Calculated densities of states near the Fermi level of crystals of space group P-4m2

We report the densities of states near the Fermi level of 17 crystals of space group P-4m2, calculated at the SCAN level with VASP 6.6.1. Before the present calculations, each structure was relaxed with PBEsol. Unlike the other columns, the mean atomic mass comes from the formula alone.

| crystal | DOS within 0.2 eV of the Fermi level (states/eV per atom) | mean atomic mass (u) |
|---|---|---|
| TiNbO4 | 0.59 | 34.1 |
| NbVO4 | 0.05 | 34.6 |
| ZrNbO4 | 0.65 | 41.4 |
| KCuMoN2 | 0.53 | 45.3 |
| SiGe2C | 0.05 | 46.3 |
| KCuWN2 | 0.55 | 62.9 |
| Ca3Zr3Sn2C2 | 0.49 | 65.5 |
| TaSi3Ge4 | 0.50 | 69.5 |
| Al2Ni2CuPt | 0.60 | 71.7 |
| Al2Co2CuPt | 0.54 | 71.7 |
| Al2CuPtRu2 | 0.86 | 85.8 |
| TaSiGe2 | 0.73 | 88.6 |
| La2NiCuSb4 | 0.39 | 110.9 |
| La2CoCuSb4 | 0.37 | 110.9 |
| Ba3Hf3Al2 | 1.12 | 125.2 |
| La2CuIrSb4 | 0.61 | 127.6 |
| Pt2IN | 0.35 | 132.8 |

No clear relation between mean atomic mass and density of states near the Fermi level is apparent in this table. Crystals that contain aluminium (4 in total) have a mean density of states near the Fermi level of 0.78 states/eV per atom, against 0.45 states/eV per atom for the others. The mean atomic mass barely separates Ba3Hf3Al2 (125.2 u) from La2CuIrSb4 (127.6 u), whereas the density of states near the Fermi level does (1.12 states/eV per atom versus 0.61 states/eV per atom).